Calculated Fermi velocity and volume per atom of crystals that contain gold

Below are 8 crystals that contain gold with their Fermi velocity and volume per atom. The values come from calculations with r2SCAN, run in GPAW. The mean atomic mass was not calculated with the other values. It is taken from the formula.

| crystal | structure | mean Fermi velocity (×10⁵ m/s) | volume per atom (Å³) | mean atomic mass (u) |
|---|---|---|---|---|
| InAu3 | Cu3Au type | 13.127 | 18.5 | 176.43 |
| ScAuHg2 | Heusler | 7.655 | 19.9 | 160.78 |
| AuPd | CsCl type | 4.566 | 16.5 | 151.69 |
| CuAu2Sn | Heusler | 9.832 | 17.8 | 144.05 |
| Cd2Au | antifluorite | 11.491 | 22.9 | 140.60 |
| CoAuSn2 | P-3m1 | 6.722 | 19.3 | 123.33 |
| ScAg2Au | Heusler | 5.708 | 18.1 | 114.42 |
| TiNi2Au | Heusler | 3.433 | 13.4 | 90.56 |

A higher Fermi velocity goes with a larger volume per atom in most cases here. Not every pair fits. For InAu3 the Fermi velocity is 13.127 ×10⁵ m/s, for ScAuHg2 it is 7.655 ×10⁵ m/s, so InAu3 has the higher Fermi velocity. Its volume per atom, 18.5 Å³, is still smaller than that of ScAuHg2, 19.9 Å³. CuAu2Sn and CoAuSn2 break the tendency too. CuAu2Sn has the higher Fermi velocity, 9.832 ×10⁵ m/s against 6.722 ×10⁵ m/s. Yet its volume per atom is smaller: 17.8 Å³ against 19.3 Å³. Cd2Au has the largest volume per atom in the table, 22.9 Å³. TiNi2Au has the smallest volume per atom, 13.4 Å³.